Crystals of space group P4/mmm: densities of states near the Fermi level

The rows hold 15 crystals of space group P4/mmm. Their densities of states near the Fermi level are calculated values, obtained with r2SCAN in GPAW 26.7.0. All crystal structures had been relaxed with PBE before these calculations. Unlike the other values, mean atomic mass is taken directly from the formula.

| crystal | mean atomic mass (u) | DOS within 0.2 eV of the Fermi level (states/eV per atom) |
|---|---|---|
| Al2CoCu | 44.1 | 0.278 |
| Cu2PbPN | 75.9 | 0.620 |
| TiGaCu6 | 62.4 | 0.542 |
| Al2CoMo | 52.2 | 0.556 |
| PdPt | 150.8 | 1.782 |
| BaGa4Cu3 | 75.9 | 0.428 |
| FeSn2 | 97.8 | 0.241 |
| MnAl | 41.0 | 0.483 |
| Ga2Co | 66.1 | 0.362 |
| Sc2PI3 | 83.6 | 0.386 |
| NiRu | 79.9 | 1.239 |
| Al2NiRh | 53.9 | 0.422 |
| GaCd2Ni3 | 78.4 | 0.501 |
| Ga2Pt | 111.5 | 0.365 |
| Al2PtRh | 88.0 | 0.395 |

- The density of states near the Fermi level of PdPt is the highest here, at 1.782 states/eV per atom. That of FeSn2 is the lowest, at 0.241 states/eV per atom.
- In this table the mean atomic mass neither rises nor falls with the density of states near the Fermi level in any clear way.
- The density of states near the Fermi level of Ga2Co is 0.362 states/eV per atom, that of Ga2Pt is 0.365 states/eV per atom, nearly the same. The mean atomic mass is 66.1 u for Ga2Co but 111.5 u for Ga2Pt.